For 11 crystals of space group P6/mmm, we calculated the density and volume per atom with PBE, running VASP. Here is what came out. Unlike the other columns, the mean atomic mass comes straight from the formula rather than from the calculations.

\begin{tabular}{lrrr}
\hline
crystal & mean atomic mass (u) & density (g/cm³) & volume per atom (Å³) \\
\hline
Pt2Br3 & 126 & 6.89 & 30.3 \\
Ta2NbN3 & 83 & 11.21 & 12.3 \\
Ta2Ag & 157 & 14.10 & 18.4 \\
Rb2Sn & 97 & 3.73 & 43.0 \\
Ru2Si2N & 54 & 6.07 & 14.9 \\
AuBr6 & 97 & 4.08 & 39.3 \\
Zr2Si & 70 & 6.16 & 18.9 \\
NbGaSe3 & 80 & 4.63 & 28.6 \\
ZrPd3Ge2 & 93 & 5.36 & 28.7 \\
TaH & 91 & 11.47 & 13.2 \\
NbB2 & 38 & 6.84 & 9.3 \\
\hline
\end{tabular}

- Where the density is higher, the volume per atom is usually smaller.
- Compare Ta2Ag with NbB2. The density is higher for Ta2Ag (14.10 g/cm³ against 6.84 g/cm³), but the volume per atom of Ta2Ag is larger (18.4 Å³ against 9.3 Å³).
- Although the atoms of Ta2Ag take up more room than those of NbB2, Ta2Ag is denser. Its mean atomic mass of 157 u, compared with 38 u for NbB2, more than makes up for the larger volume, and that is the whole explanation.
- If we take only the 3 crystals that contain tantalum, their mean volume per atom is 14.6 Å³, while the rest of the table averages 26.6 Å³.
- Pt2Br3 and NbB2 have almost the same density (6.89 g/cm³ and 6.84 g/cm³), but their volume per atom differs clearly, 30.3 Å³ against 9.3 Å³.
- At the top end of the volume per atom column is Rb2Sn (43.0 Å³), and at the bottom end is NbB2 (9.3 Å³).

Volumes from PBE tend to be a little larger than measured ones, which makes the densities slightly too low.